**Computed values of outward shift of the neighbours, maximum shift of a host atom and defect formation energy in point defects in crystals that contain germanium**

Below are outward shift of the neighbours, maximum shift of a host atom and defect formation energy for 15 point defects in crystals that contain germanium. Every value is a calculated result. The calculations used PBEsol and were run in GPAW.

\begin{tabular}{lrrrrr}
\hline
crystal & crystal structure & defect & mean outward shift of neighbours (Å) & max. shift of a host atom (Å) & defect formation energy (eV) \\
\hline
SiGe7 & Cmm2 & Ge vacancy (site 4 of 5), cell of 31 atoms & -0.348 & 0.437 & 2.3 \\
Si2GeC & P-4m2 & C-on-Si antisite, cell of 32 atoms & -0.360 & 0.361 & 2.5 \\
SiGeO4 & P2\_1/c & O vacancy (next to 2 Ge and 1 Si), cell of 35 atoms & -0.017 & 0.359 & 5.0 \\
Ru4SiGe3 & R3 & Ru-on-Si antisite, cell of 32 atoms & 0.050 & 0.275 & 2.8 \\
Si3Ge3N8 & R-3m & Si vacancy, cell of 27 atoms & 0.160 & 0.272 & 9.8 \\
BeGeTeC & I2\_12\_12\_1 & Be vacancy, +3\% biaxial strain in the (010) plane, cell of 31 atoms & 0.226 & 0.246 & 1.7 \\
Be2SiGeAs4 & I-4 & Si vacancy, cell of 39 atoms & -0.232 & 0.236 & 3.5 \\
Ge2TeS & Cm & Te-on-S antisite (site 1 of 2), cell of 32 atoms & 0.199 & 0.223 & 0.6 \\
GeTe & R3m & Te-on-Ge antisite, −1.6\% biaxial strain in the (0001) plane, cell of 32 atoms & 0.122 & 0.200 & 0.8 \\
Si4Ge5Sn & Imm2 & Sn-on-Ge antisite (site 5 of 5), cell of 30 atoms & 0.127 & 0.142 & 0.3 \\
Si5GeSnC5 & Cm & Ge-on-Si antisite (next to 3 C and 1 Ge), cell of 36 atoms & 0.074 & 0.079 & 0.7 \\
Si4Ge7Sn & P3m1 & Ge-on-Si antisite (site 1 of 4), cell of 36 atoms & 0.042 & 0.043 & -0.1 \\
Si2Ge3Sn & P3m1 & Si-on-Ge antisite (next to 3 Si and 1 Sn), cell of 24 atoms & -0.035 & 0.043 & 0.1 \\
SiGe2Sn & R3m & Si-on-Ge antisite (next to 3 Si and 1 Sn), cell of 28 atoms & -0.042 & 0.043 & 0.1 \\
SiGe2 & F222 & Si-on-Ge antisite (next to 2 Ge and 2 Si), −1\% biaxial strain in the (110) plane, cell of 30 atoms & -0.040 & 0.040 & 0.0 \\
\hline
\end{tabular}

The maximum shift of a host atom and the defect formation energy mostly rise together. Where the maximum shift of a host atom is larger, the defect formation energy is usually higher too. The Ge vacancy in SiGe7 and the Si vacancy in Si3Ge3N8 are an example of an exception. Although the maximum shift of a host atom of the Ge vacancy in SiGe7 is larger, at 0.437 Å against 0.272 Å, its defect formation energy is lower, at 2.3 eV against 9.8 eV. The mean defect formation energy is 0.2 eV for the 5 crystals that contain tin and 2.9 eV for all others. The maximum shift of a host atom is almost equal for the Ru-on-Si antisite in Ru4SiGe3 (0.275 Å) and the Si vacancy in Si3Ge3N8 (0.272 Å). The defect formation energy, however, is 2.8 eV for the first and 9.8 eV for the second. The workflow treats the defects as neutral. The reference for exchanged atoms is the pure elements.